**Calculated Fermi velocities of crystals of four elements**

Calculations with PBEsol in CP2K 2026.2 were carried out for 9 crystals of four elements. The table gives the resulting Fermi velocities. The column for mean atomic mass requires no calculation of the kind described above. It is determined by the formula.

| crystal | structure | mean Fermi velocity (×10⁵ m/s) | mean atomic mass (u) |
|---|---|---|---|
| TaNbCN | Pmm2 | 3.836 | 75.0 |
| BaPbNCl | Pmm2 | 4.090 | 98.5 |
| NiCuAgPt | Pmmm | 4.135 | 106.3 |
| TaNbAsP | Imm2 | 3.287 | 94.9 |
| AlCuAgPt | Pmmm | 6.917 | 98.4 |
| MnNiAuGe | F-43m | 4.850 | 95.8 |
| InCuAgPt | Pmmm | 7.396 | 120.3 |
| GaCuAgPt | Pmmm | 6.627 | 109.1 |
| AlCoNiRe | P4mm | 2.646 | 82.7 |

A higher Fermi velocity generally goes together with a higher mean atomic mass in this table. AlCuAgPt and NiCuAgPt run against this tendency. AlCuAgPt has the higher Fermi velocity of the two (6.917 ×10⁵ m/s against 4.135 ×10⁵ m/s), yet its mean atomic mass is lower (98.4 u against 106.3 u). The comparison of MnNiAuGe with BaPbNCl gives one more exception. MnNiAuGe has the higher Fermi velocity (4.850 ×10⁵ m/s, against 4.090 ×10⁵ m/s for BaPbNCl), while its mean atomic mass of 95.8 u is nonetheless lower than the 98.5 u found for BaPbNCl. For AlCuAgPt 6.917 ×10⁵ m/s, GaCuAgPt 6.627 ×10⁵ m/s, InCuAgPt 7.396 ×10⁵ m/s, which differ only by one element taken down its group, no uniform direction of change in the Fermi velocity is found. For the 4 entries that contain copper, the Fermi velocity averages 6.269 ×10⁵ m/s. The remaining entries average 3.742 ×10⁵ m/s. Of the crystals in the table, InCuAgPt has the highest Fermi velocity (7.396 ×10⁵ m/s) and AlCoNiRe the lowest (2.646 ×10⁵ m/s).